**Densities of states near the Fermi level of crystals that contain copper**

The table covers 9 crystals that contain copper. Its columns give the densities of states near the Fermi level, as calculated with LDA in SIESTA. The calculations used structures relaxed beforehand with r2SCAN. The mean atomic mass comes from the formula alone, not from the calculations.

| crystal | structure | DOS within 0.2 eV of the Fermi level (states/eV per atom) | mean atomic mass (u) |
|---|---|---|---|
| CuGe2Te2Se | Imm2 | 0.479 | 90.5 |
| BaCu4As2 | R-3m | 0.250 | 77.3 |
| MgCu4Sn | F-43m | 0.147 | 66.2 |
| AlCu4 | I4/m | 0.289 | 56.2 |
| Al6Cu3Ir | P3m1 | 0.184 | 54.5 |
| Al4NiCuRhRu | Pmm2 | 0.462 | 54.3 |
| V7Cu | I4/mmm | 1.205 | 52.5 |
| Al3CuRu | I4mm | 0.272 | 49.1 |
| Al6CuRh | P-6m2 | 0.356 | 41.0 |

The density of states near the Fermi level ranges from 0.147 states/eV per atom for MgCu4Sn to 1.205 states/eV per atom for V7Cu. The density of states near the Fermi level does not follow the mean atomic mass in any clear way here.